The table lists elastic constant C44, elastic constant C33 and transverse speed of sound for 13 crystals of three elements, calculated with rigid-ion Morse in LAMMPS.

```
crystal	structure	C44 (GPa)	C33 (GPa)	transverse speed of sound (km/s)
MgGeO3	R32	87.85	401.56	4.4
ZrGeO4	I4_1/amd	46.72	393.98	3.7
Mn2NiO3	P-3m1	88.21	264.53	3.9
SnSiO4	P-3m1	18.09	201.37	3.2
SrMgO2	P4/mmm	43.10	200.50	3.6
TiSiO4	P-3m1	28.34	198.42	4.3
Zn2GeO4	I-42d	67.91	186.08	2.8
Sr4ZrO6	R-3c	42.37	170.68	2.6
CaZnO2	P3m1	1.85	169.15	1.5
Li8SnO6	P6_3cm	25.89	165.23	2.7
MgZn4O5	I-4m2	66.08	163.93	2.6
SrCaO2	R-3m	70.92	147.02	3.5
CaZn2O3	I-4m2	1.94	135.16	1.5
```

The 4 crystals that contain zinc have a mean transverse speed of sound of 2.1 km/s. The others average 3.5 km/s. The table shows a tendency for transverse speed of sound to follow elastic constant C33. Crystals with a higher elastic constant C33 mostly have a higher transverse speed of sound. Compare Sr4ZrO6 and SrCaO2: elastic constant C33 is 170.68 GPa and 147.02 GPa, transverse speed of sound is 2.6 km/s and 3.5 km/s. So Sr4ZrO6 has the higher elastic constant C33 but the lower transverse speed of sound.